Each row of the table is one of 14 films that contain gold. The columns give the mean nearest-neighbour distance and surface energy from PET-OMAD-S calculations. UPET was used for all of them.

| crystal | crystal structure | film | mean nearest-neighbour distance (Å) | surface energy (J/m²) |
|---|---|---|---|---|
| AuPd(10-10) | R-3m | 6.5 Å | 2.726 | 1.51 |
| CuAu3(110) | P4/mmm | 8.1 Å | 2.675 | 1.31 |
| Ta8Au(001) | I4/mmm | 5.1 Å | 2.717 | 2.70 |
| Ca6MgAu(010) | C2/m | 8.7 Å | 3.073 | 0.30 |
| AuPt(11-20) | WC type | 6.9 Å | 2.646 | 1.61 |
| AuPdSn8(010) | C222 | 5.9 Å | 2.758 | 0.36 |
| AgAuPt2(010) | C2/m | 7.0 Å | 2.679 | 1.72 |
| Cu2AgAuSn2(100) | I4mm | 6.2 Å | 2.634 | 0.92 |
| ScAuSn(110) | half-Heusler | 11.3 Å | 2.733 | 1.37 |
| InAuSe2(11-20) | R3m | 4.3 Å | 2.501 | 0.09 |
| In2AuSb2(001) | P2/c | 11.4 Å | 2.763 | 0.47 |
| HfCdAu2Sn2(11-20) | R3m | 4.6 Å | 2.736 | 1.04 |
| AuSn2(001) | Pbca | 5.9 Å | 2.658 | 0.51 |
| BeAu(001) | P2_13 | 7.0 Å | 2.362 | 1.28 |

The largest mean nearest-neighbour distance in the table is that of Ca6MgAu(010). The smallest is that of BeAu(001). Compare the surface energy with the mean nearest-neighbour distance. No clear pattern connects the two in this table.